We calculated the density, formation energy and band gap of 19 crystals that contain calcium with r2SCAN, using the unnamed plane-wave code. The values are collected below. The mean atomic mass is not a calculated result. It follows from the formula.

| crystal | density (g/cm³) | formation energy (eV/atom) | mean atomic mass (u) | band gap (eV) |
|---|---|---|---|---|
| CaBr2 (rutile) | 3.3 | -2.4247 | 66.6 | 4.998 |
| BaCaHf2O6 (I4mm) | 7.3 | -3.5778 | 63.0 | 4.288 |
| BaCaZr2O6 (Cmmm) | 5.4 | -3.5191 | 45.6 | 3.712 |
| Ca3LiMgB3N6 (R-3m) | 2.7 | -1.2416 | 19.1 | 2.619 |
| CaMg3C8 (Immm) | 2.1 | 0.1662 | 17.4 | 2.392 |
| Ca3PbSe4 (Pmmm) | 4.9 | -1.8969 | 80.4 | 2.232 |
| Ba2CaTi3O9 (P-3m1) | 5.4 | -3.3853 | 40.2 | 2.202 |
| Ba2CaTi3O9 (Cmmm) | 5.4 | -3.3897 | 40.2 | 2.197 |
| Ca2GaSbO6 (P4/mmm) | 5.2 | -2.3660 | 36.8 | 2.051 |
| CaTi2PbSO5 (Amm2) | 5.1 | -2.6932 | 45.5 | 2.036 |
| SrCaTiPtO6 (I-4) | 6.6 | -2.5756 | 46.7 | 1.332 |
| Ca4Bi2O (I4/mmm) | 5.3 | -1.7320 | 84.9 | 1.189 |
| Ca3SiSe (P3m1) | 2.6 | -0.9604 | 45.5 | 1.088 |
| Ca3BiP (P-6m2) | 3.3 | -0.9458 | 72.0 | 0.581 |
| Ca3Ag2AuSb2P (Pm) | 6.5 | -0.8359 | 89.7 | 0.000 |
| Ca2Mn2O5 (Pbam) | 4.3 | -2.6258 | 30.0 | 0.000 |
| Ca2Sn (P6_3/mmc) | 3.7 | -0.7494 | 66.3 | 0.000 |
| CaMg2 (P6_3/mmc) | 1.7 | -0.1254 | 29.6 | 0.000 |
| SrCaTa2O6 (P4/mmm) | 7.5 | -3.0631 | 58.6 | 0.000 |

- Crystals with a higher density mostly have a lower formation energy.
- The tendency does not hold for Ca3Ag2AuSb2P and Ca2Mn2O5. With a density of 6.5 g/cm³ against 4.3 g/cm³, Ca3Ag2AuSb2P still has a formation energy of -0.8359 eV/atom, which is higher than the -2.6258 eV/atom of Ca2Mn2O5.
- SrCaTiPtO6 and Ca3Ag2AuSb2P have nearly the same density (6.6 g/cm³ and 6.5 g/cm³) but clearly different formation energies (-2.5756 eV/atom and -0.8359 eV/atom).